Take 10 zinc-doped crystals. Their density of states near the Fermi level, distance to the site's neighbours and change in volume per atom, as listed below, were obtained from r2SCAN calculations in the unnamed code.

```
crystal	crystal structure	defect	DOS within 0.4 eV of the Fermi level (states/eV per atom)	mean distance to neighbours (Å)	change in volume (%)
LaCu2Si2	I4/mmm	Zn-doped, cell of 25 atoms	0.23	2.49	0.710
Ni3Cu3Sn2	Pmm2	Zn-doped, cell of 32 atoms	0.50	2.69	0.691
LaCuO3	R-3c	Zn-doped, cell of 40 atoms	0.24	2.02	0.628
Y2AlSi2	Immm	Zn-doped, cell of 35 atoms	0.45	2.53	0.383
TiPt3Si4	Pm	Zn-doped, cell of 32 atoms	0.42	2.67	0.345
Pt2Si	I4/mmm	Zn-doped, cell of 24 atoms	0.30	2.70	0.241
IrO2	rutile	Zn-doped, cell of 24 atoms	0.47	2.03	-0.064
Al3NiCuPt	R3m	Zn-doped, cell of 24 atoms	0.49	2.69	-0.134
MnAl12	Im-3	Zn-doped, cell of 26 atoms	0.29	2.76	-0.374
Ca2In8Ag	P4/mmm	Zn-doped, cell of 44 atoms	0.40	3.24	-0.974
```

For these crystals, the density of states near the Fermi level and the change in volume per atom show no clear link. In the table, Zn-doped Ni3Cu3Sn2 has the highest density of states near the Fermi level. That value is 0.50 states/eV per atom. At the other end sits Zn-doped LaCu2Si2, with 0.23 states/eV per atom.